Computed Poisson's ratios of crystals that contain niobium

For 10 crystals that contain niobium we computed the Poisson's ratios at the MACE-MPA-0 level in MACE 0.3.16. The results are given in the following table. Unlike the other columns, the mean atomic mass is simply worked out from the formula.

| crystal | Poisson's ratio | mean atomic mass (u) |
|---|---|---|
| CaNbVO6 (P-1) | 0.2699 | 31.1 |
| Na2TaNbO6 (Fm-3m) | 0.2695 | 41.6 |
| KNaTaNbO6 (Pmmm) | 0.2562 | 43.2 |
| Nb2P3 (P-6m2) | 0.2868 | 55.7 |
| TaNb3C4 (P-6m2) | 0.3862 | 63.5 |
| NbNi6Mo (P-6m2) | 0.3186 | 67.6 |
| TiTaNb2Co8 (R3m) | 0.3526 | 73.8 |
| Ta2NbCo9 (R3m) | 0.3120 | 82.1 |
| TaNbMo6 (P4/mmm) | 0.3432 | 106.2 |
| Nb2Re (Fmmm) | 0.3606 | 124.0 |

- On the whole, the mean atomic mass goes up with the Poisson's ratio: where the Poisson's ratio is higher, the mean atomic mass is mostly higher too.
- The trend does not hold for TaNb3C4 and Ta2NbCo9. The Poisson's ratio is 0.3862 for TaNb3C4 and 0.3120 for Ta2NbCo9, while the mean atomic mass is 63.5 u for TaNb3C4, which is lower than the 82.1 u of Ta2NbCo9.
- The 3 crystals that contain oxygen have a mean Poisson's ratio of 0.2652, compared with 0.3371 for the others.
- The Poisson's ratio is highest for TaNb3C4 (0.3862) and lowest for KNaTaNbO6 (0.2562).